### Crystals that contain magnesium: mean nearest-neighbour distance and formation energy

The table lists the mean nearest-neighbour distance and formation energy of 12 crystals that contain magnesium. All values were calculated with PBE in VASP.

| crystal | mean nearest-neighbour distance (Å) | formation energy (eV/atom) |
|---|---|---|
| Mg2Ga3InO8 (R-3m) | 2.0245 | −2.0494 |
| CaMgRh4O8 (F-43m) | 2.0660 | −1.3369 |
| MgCd4O5 (R3m) | 2.1551 | −1.2983 |
| MgCdPb2O6 (R3) | 2.1587 | −1.2721 |
| Mg3SnSe4 (Pm-3m) | 2.8412 | −0.9646 |
| MgZn5S6 (Cm) | 2.3641 | −0.8995 |
| MgSnSeS (P4/mmm) | 2.8176 | −0.7504 |
| MgZn3CdTe5 (R3m) | 2.7095 | −0.5286 |
| MgZnPb2Te4 (Cm) | 2.8249 | −0.4843 |
| Mg2ZnAu3 (R-3m) | 2.7505 | −0.3809 |
| MgGeAsP (R3m) | 2.4505 | −0.1143 |
| Ba2Mg3Zr2Co2 (P2/m) | 2.8335 | 0.1015 |

The formation energy ranges from −2.0494 eV/atom for Mg2Ga3InO8 to 0.1015 eV/atom for Ba2Mg3Zr2Co2. There is a broad trend in the table. A higher formation energy tends to go with a larger mean nearest-neighbour distance, though not in every case. Not every crystal fits. MgGeAsP has the higher formation energy (−0.1143 eV/atom, against −0.9646 eV/atom for Mg3SnSe4) but the smaller mean nearest-neighbour distance (2.4505 Å, against 2.8412 Å). The mean formation energy is −1.4892 eV/atom for the 4 crystals that contain oxygen and −0.5026 eV/atom for all others.